This table collects calculated transverse speed of sound, lattice parameter a and longitudinal speed of sound for 11 crystals with the rock-salt structure, obtained with PET-OMat-S in UPET.

```
crystal	transverse speed of sound (km/s)	a (Å)	longitudinal speed of sound (km/s)
LaBi	1.70	6.6624	3.1
RbF	1.92	5.7406	3.4
BaSe	2.08	6.6875	3.6
InAs	1.65	5.7495	3.6
FeSe	1.18	5.1721	4.3
ZnSe	2.31	5.3810	4.4
BeSe	3.15	4.9218	5.2
ScAs	3.23	5.4912	5.6
TiAs	2.93	5.1935	5.6
TbN	3.56	4.9433	5.8
ScN	5.98	4.5181	9.7
```

The lattice parameter a ranges from 4.5181 Å for ScN to 6.6875 Å for BaSe. As a tendency, lattice parameter a and longitudinal speed of sound move in opposite directions across these crystals. The tendency does not hold for ScAs and FeSe. With 5.4912 Å against 5.1721 Å, ScAs leads in lattice parameter a, while its longitudinal speed of sound of 5.6 km/s is higher than the 4.3 km/s of FeSe.